Crystals of space group R-3m that contain phosphorus: minimum optical phonon frequency, density and Fermi velocity

Below are minimum optical phonon frequency, density and Fermi velocity of 6 crystals of space group R-3m that contain phosphorus. All values come from r2SCAN calculations in the unnamed code.

```
crystal,min. optical phonon at Γ (cm⁻¹),density (g/cm³),mean Fermi velocity (×10⁵ m/s)
Al2PN,197.2,3.472,8.28
Al2AsP,130.0,3.879,6.89
Al2BiP,87.5,5.881,9.90
In2AsP,85.4,6.380,6.83
In2SbP,77.4,6.513,7.85
InBP2,-46.0,4.903,9.54
```

In most cases, the minimum optical phonon frequency decreases as the density increases. The trend does not hold for In2AsP and InBP2. With 6.380 g/cm³ against 4.903 g/cm³, the density of In2AsP is higher, while its minimum optical phonon frequency, 85.4 cm⁻¹ against -46.0 cm⁻¹, is higher. Separating the 3 crystals that contain indium gives a mean minimum optical phonon frequency of 38.9 cm⁻¹ for them and 138.2 cm⁻¹ for the rest. Al2PN has the highest minimum optical phonon frequency in the table, 197.2 cm⁻¹. The lowest minimum optical phonon frequency, -46.0 cm⁻¹, belongs to InBP2.

Negative frequencies in the table denote imaginary modes, so the structure is not stable in this form.